For 9 crystals that contain boron, the shear modulus and minimum optical phonon frequency were calculated at the GFN1-xTB level using tblite 0.8.0. The results are collected in the following table.

```
crystal,structure,shear modulus (GPa),min. optical phonon at Γ (cm⁻¹)
B3AsN2,Cm,83.46,249
B2PN,Pmn2_1,187.83,209
B6AsN5,Cm,238.48,200
B4P3N,R3m,132.99,162
B3AsP2,Cm,134.90,137
In5BP6,Cm,29.34,49
Al5BAs6,Pmm2,31.98,36
Ga2InBAs4,P3m1,26.45,26
BP,P-6m2,37.36,-263
```

- At one end of the minimum optical phonon frequency range stands B3AsN2 with 249 cm⁻¹. At the other end stands BP with −263 cm⁻¹.
- The shear modulus and the minimum optical phonon frequency tend to rise together: where the shear modulus is higher, the minimum optical phonon frequency is usually higher too.
- Compare B6AsN5 and B3AsN2: the shear modulus is 238.48 GPa for B6AsN5 and 83.46 GPa for B3AsN2, so B6AsN5 has the higher shear modulus. Its minimum optical phonon frequency, however, is lower: 200 cm⁻¹ against 249 cm⁻¹.

Negative entries in the phonon table are to be read as imaginary frequencies. An imaginary frequency indicates that the structure, as given, is not stable.